# Crystals of space group F-43m and their calculated band gaps

For 6 crystals of space group F-43m, I computed the band gaps with VASP at the HSE06 level, and the results are collected in the following table. The structures used here had previously been relaxed with r2SCAN. The mean atomic mass follows directly from the formula and does not depend on the calculations.

| crystal | mean atomic mass (u) | band gap (eV) |
|---|---|---|
| SiSn6O8 | 57.89 | 2.2 |
| BaSrTiSnO6 | 48.75 | 4.7 |
| HfInIrRu | 146.65 | 0.0 |
| CsRbAgSbCl6 | 66.07 | 2.2 |
| NaScHfTiO6 | 39.03 | 2.4 |
| KBaNbSnO6 | 48.40 | 4.7 |

Where one crystal has a larger band gap than another, its mean atomic mass is in most cases lower. BaSrTiSnO6 does not fit this tendency: its band gap is larger than that of NaScHfTiO6 (4.7 eV against 2.4 eV), yet its mean atomic mass is higher (48.75 u against 39.03 u). Averaged over the 3 crystals that contain tin, the band gap is 3.9 eV. For the rest of the table, the mean is 1.5 eV.